## Crystals that contain iron: elastic constant C13, density and elastic constant C12

For 13 crystals that contain iron I have put together the elastic constant C13, density and elastic constant C12 below. None of these numbers are measured. They come from SevenNet-0 calculations run in SevenNet 0.13.0. I should add that the mean atomic mass was not calculated in the runs. You get it from the formula alone.

```
crystal      structure  C13 (GPa)  density (g/cm³)  C12 (GPa)  mean atomic mass (u)
Fe2Rh2N         P4/mmm      162.3            9.202     226.81                 66.30
Fe4CoNi3        I4/mmm      126.2            8.420      68.77                 57.30
FePd         NiAs type       95.1            9.636      87.78                 81.13
K2LiFeF6         P-3m1        8.9            2.807      16.90                 25.50
Mn2FePt         P4/mmm      109.1           11.478      76.98                 90.20
MnFeMo4B4         P4/m      255.7            8.479     249.84                 53.78
Na2LiFeF6        P-3m1       −5.6            2.675      −3.96                 22.28
ScMn3Fe3Sn6       P6mm       59.6            7.949      66.29                 83.81
MnFeNi6         P4/mmm      146.7            8.614     145.08                 57.87
Fe2NiRu         P4/mmm      164.3            9.020     213.20                 67.86
Fe4AsP            P4mm      114.6            7.577      97.52                 54.88
FeCoNi            P3m1       64.8            9.027      83.68                 57.82
Fe2Co3Pt3         R-3m      149.9           13.915     230.61                109.22
```

As a rough guide, the crystals whose elastic constant C12 is higher are mostly also the ones whose elastic constant C13 is higher. The tendency does not hold for FePd and Fe4CoNi3. Although FePd has a higher elastic constant C12 (87.78 GPa against 68.77 GPa), its elastic constant C13 (95.1 GPa) is lower than that of Fe4CoNi3 (126.2 GPa). The elastic constant C13 is highest for MnFeMo4B4 (255.7 GPa) and lowest for Na2LiFeF6 (−5.6 GPa).